### Crystals of three elements: volume per atom and density

The values below are calculated, not measured. They give the volume per atom and density of 14 crystals of three elements, from PBEsol runs in VASP 6.6.1. Note one point about the mean atomic mass. It is taken from the formula, not calculated.

| crystal | structure | volume per atom (Å³) | density (g/cm³) | mean atomic mass (u) |
|---|---|---|---|---|
| GaAl3N4 | Amm2 | 11.14 | 3.85 | 25.84 |
| MoSi2C3 | P6_3mc | 11.10 | 4.69 | 31.36 |
| Ti2Si3Ge | Aem2 | 14.43 | 4.84 | 42.10 |
| TiSn3O8 | R-3 | 10.74 | 6.86 | 44.33 |
| Zn4SnO5 | I-4 | 13.01 | 5.87 | 46.02 |
| BBiO4 | I-4 | 13.76 | 5.71 | 47.30 |
| Mn5SeS4 | Cm | 21.32 | 3.75 | 48.19 |
| Zn2SnO3 | I4/mmm | 12.19 | 6.75 | 49.58 |
| NbIn3N4 | Pm-3m | 12.25 | 8.36 | 61.67 |
| ZrHfSi4 | P2/c | 15.97 | 6.62 | 63.68 |
| Zr6FeS2 | P-62m | 17.68 | 6.96 | 74.15 |
| CoNi2W | F-43m | 11.54 | 12.96 | 90.04 |
| TaWN2 | P-6m2 | 10.36 | 15.73 | 98.20 |
| BaHfZn2 | P4/mmm | 22.57 | 8.21 | 111.65 |

TaWN2 has the highest density in the table, 15.73 g/cm³. Mn5SeS4 has the lowest, 3.75 g/cm³. The mean atomic mass and the density tend to rise together. A higher mean atomic mass usually comes with a higher density. Ti2Si3Ge and Mn5SeS4 are a counterexample. With 48.19 u against 42.10 u, Mn5SeS4 has the higher mean atomic mass. But its density is lower: 3.75 g/cm³, against 4.84 g/cm³ for Ti2Si3Ge. The atoms of Mn5SeS4 are heavier, yet Mn5SeS4 is less dense than Ti2Si3Ge. The reason is that they take up more room. The volume per atom is 21.32 Å³ for Mn5SeS4 and 14.43 Å³ for Ti2Si3Ge. Density is mean atomic mass divided by volume per atom, so the larger volume outweighs the higher mass.